This table gives calculated density of states near the Fermi level, volume per atom and formation energy of 9 crystals that contain zirconium. The calculations were done with LDA in VASP 6.6.1. The mean atomic mass is not a calculated result. It follows from the chemical formula.

```
crystal            DOS within 0.2 eV of the Fermi level (states/eV per atom)  mean atomic mass (u)  volume per atom (Å³)  formation energy (eV/atom)
Zr2Nb3N5 (R-3m)                                                         0.40                  53.1                 10.82                     −1.7387
ZrHf4N5 (I4/mmm)                                                        0.30                  87.5                 11.21                     −2.2111
Zr2CN (R-3m)                                                            0.25                  52.1                 12.11                     −1.6004
ZrRu2MoN2 (P4mm)                                                        0.77                  69.6                 12.29                     −0.0313
ZrWN (Cm)                                                               0.34                  96.4                 13.32                     −1.0551
ZrNbC (P2/m)                                                            0.65                  65.4                 14.96                     −0.5744
ZrTiMo2Si4 (Pmm2)                                                       0.51                  55.4                 15.16                     −0.4024
ZrTi3Ge2 (I4mm)                                                         0.87                  63.3                 16.34                     −0.7306
Zr5Nb3 (Pm)                                                             1.28                  91.9                 19.85                      0.1568
```

The largest volume per atom belongs to Zr5Nb3 with 19.85 Å³, the smallest volume per atom to Zr2Nb3N5 with 10.82 Å³. For most crystals, the larger the volume per atom, the higher the formation energy.

The trend does not always hold. ZrTi3Ge2 has a larger volume per atom than ZrRu2MoN2 (16.34 Å³ against 12.29 Å³), yet its formation energy is lower: −0.7306 eV/atom compared with −0.0313 eV/atom. The volume per atom hardly separates Zr2CN (12.11 Å³) from ZrRu2MoN2 (12.29 Å³), while the formation energy does, with −1.6004 eV/atom against −0.0313 eV/atom. Averaged over the 5 crystals that contain nitrogen, the volume per atom is 11.95 Å³. For the remaining crystals it is 16.58 Å³.